Collected here are 12 point defects in crystals that contain carbon together with their change in volume per atom and distance to the site's neighbours, as calculated in GPAW with r2SCAN.

| crystal | crystal structure | defect | change in volume (%) | mean distance to neighbours (Å) |
|---|---|---|---|---|
| C | Ia-3 | Al-doped, cell of 32 atoms | 5.1 | 1.868 |
| CrMoC2 | P6_3/mmc | 25% Co | -0.6 | 2.018 |
| WSiC2 | P3m1 | 25% In | 3.7 | 2.189 |
| MgAl2C2 | P-3m1 | Li-doped, cell of 45 atoms | -0.2 | 2.635 |
| Y3InC | Pm-3m | 25% N | -1.6 | 2.442 |
| Nb2PC | P6_3/mmc | 25% As | 1.3 | 2.680 |
| Ta3AlC2 | P6_3/mmc | 16.7% Zr | 3.2 | 2.247 |
| Ti3Mo3C2N4 | P3m1 | 25% O | -0.1 | 2.183 |
| GeSn4C3 | P-43m | 25% Ga | -5.5 | 2.189 |
| ScTaC2 | Pmmn | 25% B | 2.8 | 2.321 |
| SnC | zinc blende | 12.5% N | 0.4 | 2.198 |
| Ca2Y2As2C | P-6m2 | P-doped, cell of 28 atoms | 3.8 | 2.719 |

- Among these crystals, Al-doped C has the smallest distance to the site's neighbours, 1.868 Å, and P-doped Ca2Y2As2C the largest, 2.719 Å.
- For these crystals, there is no evident connection between the distance to the site's neighbours and the change in volume per atom.
- GeSn4C3 with 25% Ga and SnC with 12.5% N have nearly the same distance to the site's neighbours, 2.189 Å and 2.198 Å, but clearly different changes in volume per atom, -5.5 % and 0.4 %.